## Ionisation energy, electron affinity and minimum direct gap for a set of films that contain aluminium

Calculated with HSE06@PBE in GPAW 26.7.0, the ionisation energy, electron affinity and minimum direct gap of 8 films that contain aluminium are summarized in the following table. For the geometries, we relied on an earlier relaxation with PBE.

| crystal | crystal structure | film | ionisation energy (eV) | electron affinity (eV) | minimum direct gap (eV) |
|---|---|---|---|---|---|
| AlN(10-10) | wurtzite | 16.3 Å | 6.56 | 2.59 | 4.09 |
| AlAs(10-10) | wurtzite | 3.5 Å | 6.08 | 2.97 | 3.11 |
| Al2InN3(11-20) | – | 10 Å, In at the surface | 6.02 | 3.87 | 2.16 |
| AlGa2As3(11-20) | P3m1 | 6.1 Å | 5.53 | 4.58 | 1.27 |
| AlGa2SbAs2(100) | Imm2 | 4.2 Å | 5.37 | 3.71 | 1.66 |
| Al2Ga2BiSbP2(11-20) | – | 8 Å, Bi at the surface | 5.07 | 3.47 | 1.60 |
| Al3Ga3Sb3As2P(10-10) | P31m | 12.5 Å | 4.99 | 3.85 | 1.66 |
| Al2GaSbAs2(010) | – | 12 Å, Sb at the surface | 4.93 | 3.76 | 1.55 |

- Of all entries, AlN(10-10) has the largest minimum direct gap (4.09 eV) and AlGa2As3(11-20) the smallest (1.27 eV).
- With few exceptions, the minimum direct gap is larger where the ionisation energy is higher.
- One departure from this trend involves AlGa2As3(11-20) and Al3Ga3Sb3As2P(10-10): although the ionisation energy of AlGa2As3(11-20) is higher (5.53 eV versus 4.99 eV), its minimum direct gap, 1.27 eV, is smaller than that of Al3Ga3Sb3As2P(10-10), 1.66 eV.
- Averaged over the 5 crystals that contain gallium, the minimum direct gap is 1.55 eV. The remaining ones average 3.12 eV.